The following table reports calculated values of the change in volume per atom and distance to the site's neighbours for 8 bromine-doped crystals, obtained at the r2SCAN level in VASP.

```
crystal,crystal structure,defect,change in volume (%),mean distance to neighbours (Å)
Cs2AgAuCl6,I4/mmm,"Br-doped, cell of 30 atoms",0.997,2.47
NiO,rock salt,"Br-doped, cell of 32 atoms",5.453,2.32
ZnHgS2,Cm,"Br-doped, cell of 36 atoms",3.181,2.88
CdS2,Pa-3,"Br-doped, cell of 24 atoms",1.996,2.78
AlN,wurtzite,"Br-doped, cell of 72 atoms",2.797,2.45
ZnHg3Se2S2,Pmm2,"Br-doped, cell of 32 atoms",1.941,2.93
ReSeS,F-43m,"Br-doped, cell of 24 atoms",1.009,2.54
TiSn3S8,R-3m,"Br-doped, cell of 24 atoms",1.962,2.85
```

Br-doped NiO has the smallest distance to the site's neighbours in the table, 2.32 Å, whereas that of Br-doped ZnHg3Se2S2, 2.93 Å, is the largest. Knowing the distance to the site's neighbours of a crystal in this set says little about its change in volume per atom, since the two vary without any evident pattern.